# The volume per atom and formation energy of crystals of space group R3m

We consider here 7 crystals of space group R3m, whose volume per atom and formation energy were computed with rev-vdW-DF2 in VASP 6.6.1 and are listed in the table that follows. The mean atomic mass is not a result of the calculations but follows directly from the chemical formula.

```
crystal      mean atomic mass (u)  volume per atom (Å³)  formation energy (eV/atom)
ScBN2                       20.95                 9.980                     -0.8083
BaRuN2                      66.60                17.053                      0.2088
GaAuO2                      74.67                13.564                     -0.8046
SiGeSb2                     86.06                32.537                      0.2724
Sc2Ge3Te6                   97.58                28.474                     -0.5848
ScGaGe2Te5                  99.77                28.226                     -0.4192
Zn2SnSb2Te6                114.42                31.767                     -0.1693
```

In most cases, the crystal with the higher formation energy of a given pair is also the one with the larger volume per atom. Compare BaRuN2 with Sc2Ge3Te6. With 0.2088 eV/atom against -0.5848 eV/atom, BaRuN2 has a higher formation energy, yet its volume per atom of 17.053 Å³ is smaller than the 28.474 Å³ of Sc2Ge3Te6. The 3 crystals that contain scandium have a mean formation energy of -0.6041 eV/atom, the remainder one of -0.1232 eV/atom.